## Calculated values of densities of states near the Fermi level for crystals of space group P6_3/mmc that contain indium

For 12 crystals of space group P6_3/mmc that contain indium, the following table gives the densities of states near the Fermi level. These values come from calculations with PBEsol, carried out in Quantum ESPRESSO. While the other values are calculated, the mean atomic mass simply follows from the chemical formula of each crystal.

| crystal | DOS within 0.2 eV of the Fermi level (states/eV per atom) | mean atomic mass (u) |
|---|---|---|
| Ti2InC | 0.306 | 55.6 |
| In2Bi | 0.398 | 146.2 |
| InAu2 | 0.245 | 169.6 |
| InCu2 | 0.177 | 80.6 |
| LaInPd2 | 0.524 | 116.6 |
| Zr2InC | 0.288 | 77.3 |
| La3In | 1.303 | 132.9 |
| BaInP | 0.480 | 94.4 |
| InHgO2 | 0.398 | 86.9 |
| InAg2 | 0.228 | 110.2 |
| InFeO3 | 0.757 | 43.7 |
| V2InC | 0.616 | 57.2 |

Knowing the density of states near the Fermi level of a crystal in this table tells us little about its mean atomic mass, since the two are not related in any evident way. The density of states near the Fermi level ranges from 0.177 states/eV per atom for InCu2 up to 1.303 states/eV per atom for La3In, so these two crystals mark the lowest and the highest density of states near the Fermi level in the table.